All entries in the table come from PBE calculations in the unnamed code and give the density of states near the Fermi level, formation energy, maximum atomic spin moment and mean nearest-neighbour distance of 8 crystals that contain germanium.

```
crystal	structure	DOS within 0.2 eV of the Fermi level (states/eV per atom)	formation energy (eV/atom)	max. spin moment of an atom (μB)	mean nearest-neighbour distance (Å)
Ba2MoGeO6	P4/mmm	0.24	-2.223	0.5	2.175
Sr2RuGeO6	I4/m	0.41	-1.939	1.0	2.063
FeSiGe	Ima2	0.44	-0.141	1.1	2.455
MnFe5Ge2Sn2	Cm	0.51	-0.032	2.2	2.539
VFe5Ge2Sn2	Cm	0.55	-0.042	2.3	2.546
Co2CuGe2	Pmma	0.58	-0.169	0.4	2.415
Ti3Co3SiGe2	P-6	0.80	-0.656	0.2	2.422
Co3Ge2	P-6m2	0.90	-0.095	0.9	2.336
```

Crystals with a larger mean nearest-neighbour distance tend to have a higher formation energy as well. Compared with Co3Ge2, Ti3Co3SiGe2 has a larger mean nearest-neighbour distance (2.422 Å versus 2.336 Å) and yet a lower formation energy (-0.656 eV/atom versus -0.095 eV/atom). The highest formation energy in the table belongs to MnFe5Ge2Sn2 (-0.032 eV/atom), the lowest formation energy to Ba2MoGeO6 (-2.223 eV/atom). The 3 crystals that contain iron have a mean formation energy of -0.072 eV/atom, the others one of -1.016 eV/atom.